Crystals of space group P4/mmm: maximum zone-centre phonon frequency without LO shift and volume per atom

For 9 crystals of space group P4/mmm, the maximum zone-centre phonon frequency without LO shift and volume per atom below were calculated with PET-MAD-S 1.6 in UPET. Whether all these crystals can be made is not shown by such calculations, and some of them exist only on paper.

```
crystal	max. phonon at Γ, no LO shift (cm⁻¹)	volume per atom (Å³)
AlMo3	326.1	15.3
CsAgF2	290.1	21.2
CdPbCl4	235.4	25.8
Hg3PtTeSe3	171.3	23.3
Y2Sc5InN8	625.4	12.4
TaNbB2	625.8	12.3
TaRuCN	431.6	10.4
W3MoSe12	286.3	29.3
Sc3GaN4	685.4	10.9
```

Crystals with a higher maximum zone-centre phonon frequency without LO shift mostly have a smaller volume per atom. TaNbB2 breaks this tendency: its maximum zone-centre phonon frequency without LO shift is higher than that of TaRuCN (625.8 cm⁻¹ against 431.6 cm⁻¹), yet its volume per atom is larger (12.3 Å³ against 10.4 Å³). The largest volume per atom belongs to W3MoSe12, at 29.3 Å³, and the smallest volume per atom to TaRuCN, at 10.4 Å³. Those that contain nitrogen, 3 in all, average 11.2 Å³ in volume per atom. The remaining crystals average 21.2 Å³.